Bulk modulus, elastic constant C13 and mean nearest-neighbour distance for a set of crystals of four elements

The following values of bulk modulus, elastic constant C13 and mean nearest-neighbour distance were computed for 10 crystals of four elements. All calculations were performed with r2SCAN+D3(BJ) in GPAW.

```
crystal,structure,bulk modulus (GPa),C13 (GPa),mean nearest-neighbour distance (Å)
Mg3HgSe2S2,P3m1,55.70,39,2.50
ZnHg2Te2S,P3m1,47.44,36,2.63
Ca2H2BrCl,P4mm,39.76,31,2.51
AlGaInAs3,P3m1,70.70,34,2.49
Na2Ag2TeSe,P4mm,39.83,29,2.89
AlGaInSb3,P3m1,52.30,25,2.69
Al3BAs2P2,P3m1,93.41,45,2.25
ZnCd2Te2S,P3m1,48.01,35,2.62
AlGaInP3,P3m1,84.18,45,2.39
Zn3HgSe2S2,P3m1,68.13,45,2.40
```

If one element is taken down its group as in AlGaInP3 45 GPa, AlGaInAs3 34 GPa, AlGaInSb3 25 GPa, each step is accompanied by a fall in elastic constant C13. If the crystals are compared pairwise, the one with the larger mean nearest-neighbour distance mostly has the lower elastic constant C13. Exceptions do occur. For ZnHg2Te2S, a mean nearest-neighbour distance of 2.63 Å is found together with an elastic constant C13 of 36 GPa, and for Ca2H2BrCl, a mean nearest-neighbour distance of 2.51 Å together with an elastic constant C13 of 31 GPa. Thus ZnHg2Te2S has the larger mean nearest-neighbour distance, but its elastic constant C13 is higher.